Calculations with WC in SIESTA 5.4.2 provide the volume per atom, band gap and maximum zone-centre phonon frequency without LO shift of the 8 crystals of space group R-3m that contain sulfur shown in the table below.

| crystal | volume per atom (Å³) | band gap (eV) | max. phonon at Γ, no LO shift (cm⁻¹) |
|---|---|---|---|
| Pb2SO | 21.3 | 0.00 | 284.6 |
| KYS2 | 25.2 | 2.14 | 272.1 |
| YTlS2 | 25.1 | 1.36 | 270.6 |
| ZnSnS2 | 19.8 | 0.00 | 266.1 |
| AgBiS2 | 21.4 | 0.33 | 255.7 |
| RbLaS2 | 30.0 | 2.43 | 242.1 |
| GeSnS2 | 21.8 | 0.00 | 231.9 |
| Hg2SeS | 21.6 | 0.00 | 214.5 |

The table shows a broad tendency for the band gap to follow the volume per atom: where the volume per atom is larger, the band gap is usually larger too. GeSnS2 departs from this tendency. Its volume per atom is larger than that of AgBiS2 (21.8 Å³ against 21.4 Å³), yet its band gap is smaller (0.00 eV against 0.33 eV).